Calculated data: density and volume per atom of 8 crystals of the WC type. Method: revPBE. Program: VASP. Unlike the other columns, the mean atomic mass is derived from the formula.

```
crystal  density (g/cm³)  volume per atom (Å³)  mean atomic mass (u)
WC                  15.3                  10.6                  97.9
TaN                 14.6                  11.1                  97.5
PtSe                11.6                  19.6                 137.0
AgRh                10.9                  16.1                 105.4
NbTe                 8.3                  22.0                 110.3
PbS                  7.0                  28.2                 119.6
CoO                  6.4                   9.7                  37.5
TiAl                 3.7                  17.0                  37.4
```

A higher mean atomic mass mostly goes with a larger volume per atom in this table. WC goes against this: its mean atomic mass is higher than that of TiAl (97.9 u against 37.4 u), yet its volume per atom is smaller (10.6 Å³ against 17.0 Å³). For volume per atom, the top value is 28.2 Å³, for PbS. The bottom value is 9.7 Å³, for CoO.